## Calculated longitudinal speed of sound and volume per atom for crystals of four elements

The table lists longitudinal speed of sound and volume per atom for 8 crystals of four elements. All values were calculated with SevenNet-0+D3(BJ) in SevenNet.

```
crystal,structure,longitudinal speed of sound (km/s),volume per atom (Å³)
Mg2TiSiO6,R3,8.74,9.54
Cd2HgSeS2,Imm2,3.36,26.64
Y6ScInN8,R-3m,6.69,13.86
Y2ScInN4,R3m,6.59,13.16
Li8Ge2SO7,Pm,6.32,10.50
BaSrHf2O6,Cmmm,6.16,14.24
LaYZr2O7,Imma,6.85,13.88
Li3PSe3S,Cm,3.14,20.93
```

- Longitudinal speed of sound and volume per atom tend to move in opposite directions. A higher longitudinal speed of sound usually comes with a smaller volume per atom.
- LaYZr2O7 and Li8Ge2SO7 go against this. LaYZr2O7 has the higher longitudinal speed of sound (6.85 km/s against 6.32 km/s), yet its volume per atom is larger: 13.88 Å³ against 10.50 Å³.
- Split the table into the 4 crystals that contain oxygen and the rest. The mean volume per atom is 12.04 Å³ in the first group and 18.65 Å³ in the second.
- Of all entries, Cd2HgSeS2 shows the largest volume per atom (26.64 Å³) and Mg2TiSiO6 the smallest (9.54 Å³).